Here you find 6 crystals of space group R3m with their formation energy and band gap, all calculated with LDA using SIESTA.

| crystal | formation energy (eV/atom) | band gap (eV) |
|---|---|---|
| Si6Ge3PbC4 | 0.1606 | 0.0 |
| TaNb3S8 | -1.3493 | 0.0 |
| ZnSnSb2 | 0.1029 | 0.0 |
| CuBiNCl | -0.0157 | 0.3 |
| B2SbAs | 0.2174 | 0.8 |
| Zn5Se4S | -0.6290 | 1.4 |

Sorting the table by band gap does not bring the formation energy values into any recognizable order.

Measured band gaps are usually larger than those calculated with LDA.